For 10 vanadium-doped crystals, we calculated the gap between filled and empty levels and maximum atomic spin moment with HSE06, using VASP. The results are collected in the table. Note the two steps: the structures were relaxed with PBE, and the properties were calculated afterwards with a different method.

```
crystal     crystal structure                            defect  gap between filled and empty levels (eV)  max. spin moment of an atom (μB)
NbSi2BiO8               I-4m2         V-doped, cell of 36 atoms                                      0.02                              0.52
SiGeO4                   Pnc2         V-doped, cell of 24 atoms                                      2.87                              0.98
TiGeO4                   Cmmm         V-doped, cell of 24 atoms                                      2.75                              0.96
Li6Hf2O7                 C2/c         V-doped, cell of 30 atoms                                      3.04                              0.97
Si3Ge3N8                   Cc         V-doped, cell of 28 atoms                                      2.35                              0.97
ZrSi5N8                   I-4         V-doped, cell of 28 atoms                                      2.23                              0.96
WMoS4                       –  V-doped, sheet, cell of 36 atoms                                      0.37                              0.52
Si2GeN4                 I-42d         V-doped, cell of 28 atoms                                      2.29                              0.99
Ba3HfTi2O9               Pmm2         V-doped, cell of 30 atoms                                      2.64                              0.97
SrCaW2O8                  I-4         V-doped, cell of 24 atoms                                      0.74                              0.25
```

Of all crystals in the table, V-doped Li6Hf2O7 has the largest gap between filled and empty levels (3.04 eV), and V-doped NbSi2BiO8 has the smallest gap between filled and empty levels (0.02 eV). If you compare the gap between filled and empty levels and the maximum atomic spin moment column, you will see that a larger gap between filled and empty levels mostly goes with a larger maximum atomic spin moment. One exception is V-doped TiGeO4, whose gap between filled and empty levels of 2.75 eV is larger than the 2.29 eV of V-doped Si2GeN4, whilst its maximum atomic spin moment, 0.96 μB, is smaller than 0.99 μB. If you split the table into the 4 crystals that contain germanium and the rest, the mean gap between filled and empty levels is 2.56 eV for the first group and 1.51 eV for the second.